**Density and volume per atom for crystals of space group P6/mmm**

I calculated the density and volume per atom for 8 crystals of space group P6/mmm with r2SCAN, using the unnamed plane-wave code, and list the results below.

| crystal | density (g/cm³) | volume per atom (Å³) |
|---|---|---|
| KCl | 1.82 | 33.97 |
| Ga | 6.35 | 18.23 |
| Sn | 7.17 | 27.49 |
| SnP2 | 5.02 | 19.92 |
| Na | 1.00 | 38.03 |
| SiSn2 | 6.16 | 23.87 |
| Re | 20.71 | 14.93 |
| Br | 4.06 | 32.70 |

On the whole, the density falls as the volume per atom rises, though not for every pair. Sn goes against this. Its volume per atom is larger than that of SnP2 (27.49 Å³ against 19.92 Å³), yet its density is higher (7.17 g/cm³ against 5.02 g/cm³). Although the atoms of Sn take up more room than those of SnP2, Sn has the higher density. This follows from the mean atomic mass, which is 118.71 u for Sn and 60.22 u for SnP2. The larger mass outweighs the larger volume.